Effective electron mass, formation energy and mean nearest-neighbour distance across crystals of three elements

Below are 15 crystals of three elements. For each one, the table shows the effective electron mass, formation energy and mean nearest-neighbour distance that come out of our PBE+D4 calculations in CP2K 2026.2.

```
crystal   structure  electron mass (mₑ)  formation energy (eV/atom)  mean nearest-neighbour distance (Å)
ZnHgS2        P-4m2                0.07                       -0.57                                 2.40
Zn3CdO4        Amm2                0.10                       -1.30                                 2.00
Bi2SeO2      I4/mmm                0.16                       -1.06                                 2.52
Al4GaSb5       Imm2                0.16                       -0.10                                 2.66
K5Ba2Sb3     I4/mmm                0.17                       -0.52                                 3.63
Mg2PCl        P-6m2                0.27                       -0.96                                 2.61
KAg3Cl4       Pm-3m                0.29                       -0.87                                 2.86
In2SiO5        Pnma                0.30                       -1.99                                 1.80
GaBP2           R3m                0.32                       -0.20                                 2.06
CaCdBr4        P2/m                0.37                       -1.70                                 2.83
Rb3NaBr4      Pm-3m                0.40                       -1.85                                 3.40
BaMgSe2        R-3m                0.41                       -1.56                                 2.93
CsAgO        I4/mmm                0.50                       -0.72                                 2.39
NaAgO        I4/mmm                0.54                       -0.78                                 2.16
NaBrO3        P2_13                2.22                       -0.60                                 1.86
```

Of all these crystals, In2SiO5 shows the lowest formation energy at -1.99 eV/atom, while Al4GaSb5 reaches -0.10 eV/atom, the highest formation energy here. In this table, formation energy and effective electron mass don't track each other in any clear way.